### Ionisation energy and band gap of single layers that contain tellurium

Using rSCAN as implemented in GPAW, we computed the ionisation energy and band gap of 8 single layers that contain tellurium, and the table shows them side by side. The structures themselves come from an earlier relaxation with PBE.

```
crystal     ionisation energy (eV)  band gap (eV)
Bi2Te3                       5.721          1.195
CrMoGe2Te6                   5.343          0.513
Sb2Te3                       5.231          0.858
Ga6Te2SeS3                   6.021          2.075
Ga3TeS2                      5.987          2.050
Bi3SbTe6                     5.532          1.062
Ga6Te2Se3S                   5.954          1.997
Ga3TeSeS                     5.997          2.060
```

A larger band gap generally goes with a higher ionisation energy here, although individual crystals may not follow it. The rule does not hold for every pair. Sb2Te3 has a larger band gap than CrMoGe2Te6 (0.858 eV against 0.513 eV), yet a lower ionisation energy (5.231 eV against 5.343 eV). Averaged over the 4 crystals that contain sulfur, the ionisation energy comes to 5.990 eV. For the others it is 5.457 eV. At the top stands Ga6Te2SeS3, whose ionisation energy of 6.021 eV is the highest in the table. At the other end lies Sb2Te3, at 5.231 eV.